For 13 crystals of space group P3m1, the Fermi velocities were calculated with r2SCAN+rVV10, using VASP 6.6.1. The values are collected below. Structural relaxation was done first, with PBE+D3(BJ), and the calculations here were run on the resulting structures. The mean atomic mass is not a calculated result. It follows directly from the formula.

| crystal | mean atomic mass (u) | mean Fermi velocity (×10⁵ m/s) |
|---|---|---|
| TaNF | 71 | 2.3 |
| VAsBr | 69 | 1.6 |
| TaAsF | 92 | 7.6 |
| NbPBr | 68 | 3.1 |
| TaPF | 77 | 4.0 |
| NbAsBr | 83 | 3.9 |
| NbBiBr | 127 | 4.2 |
| TiTeSe | 85 | 4.0 |
| AlAuO2 | 64 | 1.4 |
| TaSbF | 107 | 6.2 |
| ZrTeSe | 99 | 4.0 |
| InAuO2 | 86 | 1.1 |
| TiSeS | 53 | 3.6 |

The highest Fermi velocity in the set belongs to TaAsF at 7.6 ×10⁵ m/s, the lowest to InAuO2 at 1.1 ×10⁵ m/s. On the whole, the mean atomic mass rises with the Fermi velocity: where the Fermi velocity is higher, the mean atomic mass tends to be higher too. One case against the tendency: TiSeS has a Fermi velocity of 3.6 ×10⁵ m/s and InAuO2 one of 1.1 ×10⁵ m/s, but the mean atomic mass of TiSeS (53 u) is lower than that of InAuO2 (86 u). Replacing one element by the next heavier one of its group changes the Fermi velocity in both directions: TaNF 2.3 ×10⁵ m/s, TaPF 4.0 ×10⁵ m/s, TaAsF 7.6 ×10⁵ m/s, TaSbF 6.2 ×10⁵ m/s. Averaged over the 4 crystals that contain fluorine, the Fermi velocity is 5.0 ×10⁵ m/s. Over the rest it is 3.0 ×10⁵ m/s.